## Calculated ionisation energy and minimum direct gap, films that contain chlorine

Below are ionisation energy and minimum direct gap for 7 films that contain chlorine. All numbers come from our own PBE calculations in CP2K. We take structures that were relaxed beforehand with LDA, not with the method of these calculations.

| crystal | crystal structure | film | ionisation energy (eV) | minimum direct gap (eV) |
|---|---|---|---|---|
| CsCuGeCl6(111) | – | 11 Å, Cu at the surface | 6.7 | 0.16 |
| CaMoS2Cl(100) | I-4m2 | 7.6 Å | 5.1 | 0.25 |
| Cs2TiIBrCl4(100) | I4mm | 14.8 Å | 6.2 | 1.36 |
| CsAgGeCl6(111) | – | 11 Å, Ag at the surface | 7.3 | 1.59 |
| CsLiGeCl6(111) | – | 11 Å, Li at the surface | 7.7 | 1.94 |
| Cs2GeCl6(111) | – | 11 Å, Cs at the surface | 6.5 | 2.30 |
| Li5Br2Cl3(11-20) | R-3m | 7.2 Å | 6.6 | 4.78 |

For this set, knowing the ionisation energy tells us little about the minimum direct gap. The ionisation energy hardly separates Cs2GeCl6(111) (6.5 eV) from Li5Br2Cl3(11-20) (6.6 eV). The minimum direct gap does, with 2.30 eV against 4.78 eV. For the 4 entries that contain germanium, the mean ionisation energy comes to 7.0 eV. The other entries give 6.0 eV. For the ionisation energy, CsLiGeCl6(111) leads the table with 7.7 eV, and CaMoS2Cl(100) comes last with 5.1 eV.